The table that follows gathers 19 crystals of the CsCl type together with their formation energy and lattice parameter a. The values are not measured but calculated, with MACE-MPA-0 as implemented in MACE.

| crystal | formation energy (eV/atom) | a (Å) |
|---|---|---|
| ScV | 0.355 | 3.3896 |
| TiAl | -0.265 | 3.1981 |
| TiCd | 0.093 | 3.3584 |
| MnAl | -0.276 | 2.9701 |
| HfAu | -0.417 | 3.4047 |
| CoPt | 0.079 | 3.0155 |
| RbAu | -0.286 | 4.1788 |
| CuAu | -0.040 | 3.1158 |
| HfV | 0.182 | 3.3108 |
| MgAl | 0.060 | 3.3905 |
| NaTl | -0.115 | 3.8869 |
| IrRu | 0.587 | 3.1017 |
| AlRu | -0.665 | 3.0094 |
| NbRu | -0.159 | 3.1838 |
| CaPd | -0.685 | 3.5262 |
| ZnPt | -0.534 | 3.0762 |
| AlNi | -0.659 | 2.8846 |
| BaCd | -0.326 | 4.2470 |
| ScCu | -0.276 | 3.2612 |

The lattice parameter a ranges from 2.8846 Å for AlNi to 4.2470 Å for BaCd. Between lattice parameter a and formation energy the table shows no evident connection. Although the lattice parameter a of IrRu (3.1017 Å) is close to that of ZnPt (3.0762 Å), their formation energies differ markedly, at 0.587 eV/atom and -0.534 eV/atom.